### Calculated lattice parameter c and minimum direct gap of crystals of space group I-4 that contain sulfur

The table that follows reports the lattice parameter c and minimum direct gap of 8 crystals of space group I-4 that contain sulfur, each calculated with AM05 in VASP.

```
crystal      c (Å)  minimum direct gap (eV)
AlGaAu2S4  10.6489                    0.379
ZnGa2S4    10.3733                    2.424
ScPS4       7.8649                    1.570
InPS4       9.0237                    2.532
AlGaAg2S4  10.4956                    1.470
BeSO4       6.9443                    7.242
Ga2CdS4    10.2454                    2.252
Na2AlGaS4   9.2022                    3.187
```

Among these crystals, BeSO4 has the largest minimum direct gap at 7.242 eV, while AlGaAu2S4 has the smallest at 0.379 eV. The lattice parameter c and the minimum direct gap largely run against each other, so a larger lattice parameter c mostly comes with a smaller minimum direct gap. Compare ZnGa2S4 with ScPS4. The lattice parameter c is larger for ZnGa2S4 (10.3733 Å against 7.8649 Å), but the minimum direct gap of ZnGa2S4 is larger (2.424 eV against 1.570 eV). The 5 crystals that contain gallium have a mean minimum direct gap of 1.942 eV, while the others average 3.781 eV.